# Films with (110) faces that contain iridium, calculated mean nearest-neighbour distance and surface energy

Below are mean nearest-neighbour distance and surface energy for 9 films with (110) faces that contain iridium. These are calculated values, obtained with SevenNet-l3i5 in SevenNet 0.13.0.

```
crystal        crystal structure   film  mean nearest-neighbour distance (Å)  surface energy (J/m²)
IrRu(110)                 P4/mmm  7.7 Å                                 2.71                   2.71
Ir(110)                      fcc  8.1 Å                                 2.68                   2.75
TaMnAlIr(110)              F-43m  8.5 Å                                 2.54                   1.78
Co2AgIr(110)                Pmmm  6.4 Å                                 2.53                   1.91
Al2CuIr(110)                Cmme  8.7 Å                                 2.51                   1.26
MgIr2Si(110)             Heusler  4.2 Å                                 2.44                   1.21
LiBeCuIr(110)              F-43m  5.9 Å                                 2.37                   1.33
IrO2(110)               I4_1/amd  6.8 Å                                 1.95                   1.17
IrWO5(110)                  Amm2  6.8 Å                                 1.83                   1.03
```

IrRu(110) has the largest mean nearest-neighbour distance in the table, at 2.71 Å. IrWO5(110) has the smallest, at 1.83 Å. Crystals with a higher surface energy mostly have a larger mean nearest-neighbour distance as well. Compare Ir(110) with IrRu(110). The surface energy is 2.75 J/m² for Ir(110) and 2.71 J/m² for IrRu(110). The mean nearest-neighbour distance is 2.68 Å for Ir(110) and 2.71 Å for IrRu(110), so Ir(110) has the smaller mean nearest-neighbour distance despite its higher surface energy.